None of the numbers in this table were measured. They are the elastic constant C11 and effective hole mass of 9 crystals of space group R3m that contain sulfur, computed with PBEsol in VASP 6.6.1.

| crystal | C11 (GPa) | hole mass (mₑ) |
|---|---|---|
| MgCdS2 | 90 | 0.45 |
| SnPbSeS | 98 | 0.58 |
| ZnSiCS | 266 | 0.48 |
| MgZn3CdS5 | 104 | 0.53 |
| MgCdSeS | 128 | 0.39 |
| Li3VTe3S | 13 | 0.78 |
| ZnHgS2 | 97 | 0.15 |
| ZnInPS | 116 | 0.20 |
| BeCdSeS | 99 | 0.38 |

Of all the crystals in the table, ZnSiCS has the highest elastic constant C11, at 266 GPa, and Li3VTe3S has the lowest, at 13 GPa. The effective hole mass does not appear to follow the elastic constant C11 in any clear way for this set of crystals. Although SnPbSeS and ZnHgS2 share almost the same elastic constant C11, 98 GPa and 97 GPa, the effective hole mass of SnPbSeS is 0.58 mₑ and that of ZnHgS2 is 0.15 mₑ.